The table below lists the outward shift of the neighbours and maximum shift of a host atom of 11 point defects in crystals that contain aluminium, calculated with PET-OMAD-S in UPET.

\begin{tabular}{lrrrr}
\hline
crystal & crystal structure & defect & mean outward shift of neighbours (Å) & max. shift of a host atom (Å) \\
\hline
Al3InAsN3 & P3m1 & As-on-N antisite (next to 1 Al), +3\% biaxial strain in the (0001) plane, cell of 32 atoms & 0.796 & 0.80 \\
AlGaIn4As6 & Cm & In vacancy (site 3 of 4), cell of 23 atoms & -0.271 & 0.60 \\
AlInSbAs & Pmm2 & Al vacancy, cell of 31 atoms & -0.368 & 0.52 \\
KLaAl8 & C2/m & Al vacancy (site 3 of 4), cell of 29 atoms & -0.176 & 0.37 \\
ScAlCu2O4 & C2/m & Sc-on-Al antisite, cell of 32 atoms & 0.149 & 0.16 \\
Al12W & Im-3 & W-on-Al antisite, cell of 26 atoms & -0.040 & 0.15 \\
AlGaInP3 & P3m1 & Ga-on-P antisite (next to 1 Al and 3 Ga), cell of 24 atoms & 0.072 & 0.11 \\
ScAl2As3 & P-6m2 & Sc vacancy, cell of 23 atoms & 0.047 & 0.10 \\
Al6PN5 & P3m1 & N vacancy (site 2 of 5), cell of 35 atoms & -0.018 & 0.07 \\
Zr4Al3 & P6/mmm & Zr-on-Al antisite, cell of 28 atoms & 0.037 & 0.06 \\
AlGa4As5 & I-4 & Al-on-Ga antisite, cell of 30 atoms & 0.002 & 0.00 \\
\hline
\end{tabular}

Start with the extremes: the outward shift of the neighbours is largest for the As-on-N antisite in Al3InAsN3, at 0.796 Å, and smallest for the Al vacancy in AlInSbAs, at −0.368 Å. There is no clear tendency between outward shift of the neighbours and maximum shift of a host atom among these crystals.